The table below lists the minimum direct gap and surface energy of 11 films that contain sulfur, all calculated with PBEsol in the unnamed plane-wave code.

```
crystal           crystal structure    film  minimum direct gap (eV)  surface energy (J/m²)
ZnS(11-20)                   P6_3mc   5.7 Å                    2.693                  0.542
Mg2Zn4Te3S3(010)                 Cm   6.2 Å                    2.582                  0.264
Zn5Te2S3(100)                    C2   4.5 Å                    2.189                  0.587
Zn5Te3S2(11-20)                 R3m   6.1 Å                    1.916                  0.317
In3BiS6(010)                 P2_1/m   3.9 Å                    1.837                  0.305
CdPbSeS(11-20)                  R3m   8.3 Å                    1.836                  0.289
SrS3(010)                      Aea2   4.0 Å                    1.490                  0.330
Ga4CdBi4S(010)                  R3m   4.4 Å                    1.227                  0.311
Pb7Se2S5(100)                  C2/m   8.2 Å                    1.039                  0.438
Ge3TeSeS(11-20)                P3m1   7.9 Å                    0.879                  0.292
Pb2SeS(110)                    P2/m  11.0 Å                    0.650                  0.469
```

At 2.693 eV, the minimum direct gap of ZnS(11-20) is largest among these crystals, and at 0.650 eV, that of Pb2SeS(110) is smallest. Here the minimum direct gap varies without any evident dependence on the surface energy. Taking the 4 crystals that contain zinc as one group, their mean minimum direct gap comes to 2.345 eV, against 1.280 eV for all other crystals in the table.